**Band gaps of crystals of space group R3m that contain bromine**

Using PBE in VASP 6.6.1, we computed the band gaps of 8 crystals of space group R3m that contain bromine. The table summarizes what came out. Structural relaxation was done separately, with PBEsol, ahead of the calculations reported here. The mean atomic mass follows from the formula, so it does not depend on the method used.

```
crystal,mean atomic mass (u),band gap (eV)
MnAgBr2,80.65,0.000
Hg2PBr,128.01,0.000
CoAgBr2,81.65,0.000
NaTiBrN,41.19,0.000
CuAgBr2,82.81,0.455
LiTlIBr,104.53,1.913
NaAgBrCl,61.55,2.272
KLiIBr,63.21,3.737
```

The mean atomic mass and the band gap of these crystals do not follow each other in any clear way.